Effective electron mass, band gap, density and effective hole mass of crystals that contain tellurium

We calculated the effective electron mass, band gap, density and effective hole mass of 17 crystals that contain tellurium with r2SCAN in GPAW 26.7.0. The table gives the values.

| crystal | structure | electron mass (mₑ) | band gap (eV) | density (g/cm³) | hole mass (mₑ) |
|---|---|---|---|---|---|
| Ga2In2Te3Se | Fmm2 | 0.197 | 0.4 | 5.78 | 0.330 |
| Zn3CdTe2Se2 | P3m1 | 0.112 | 0.4 | 5.56 | 0.301 |
| AlIn3Te4 | Cmcm | 0.618 | 0.5 | 5.57 | 0.365 |
| SnPb5TeSe5 | P3m1 | 0.148 | 0.5 | 7.77 | 0.120 |
| SrGeTeS6 | P-31c | 0.568 | 0.6 | 3.56 | 1.802 |
| AlGaCu2Te2Se2 | C2 | 0.120 | 0.9 | 5.39 | 0.268 |
| ZnCd3Te2Se2 | Amm2 | 0.097 | 0.9 | 5.63 | 0.218 |
| AlAgSnTe4 | I-4 | 0.399 | 0.9 | 5.36 | 0.267 |
| TiOsTe | half-Heusler | 0.204 | 0.9 | 10.58 | 0.435 |
| Mg3HgTe2S2 | P3m1 | 0.178 | 1.0 | 4.33 | 0.306 |
| Sc3AgAs2Te2 | P-4m2 | 1.090 | 1.1 | 4.68 | 1.350 |
| Zn2CdTe3 | C222_1 | 0.106 | 1.5 | 5.70 | 0.224 |
| Na2TeBr6 | Fm-3m | 0.370 | 2.0 | 3.61 | 1.418 |
| K2TeBr6 | Fm-3m | 0.389 | 2.1 | 3.67 | 1.478 |
| Al2CdTe4 | I-4 | 0.214 | 2.2 | 4.88 | 0.392 |
| Cs2TeBr6 | Fm-3m | 0.456 | 2.2 | 4.28 | 1.718 |
| NaAlTe2 | I-42d | 0.233 | 2.9 | 3.74 | 0.515 |

The density and the effective hole mass mostly ran in opposite directions: crystals with a higher density generally showed a smaller effective hole mass. Comparing TiOsTe with AlAgSnTe4 went against the tendency: the density of TiOsTe was higher (10.58 g/cm³ against 5.36 g/cm³), yet its effective hole mass was larger (0.435 mₑ against 0.267 mₑ).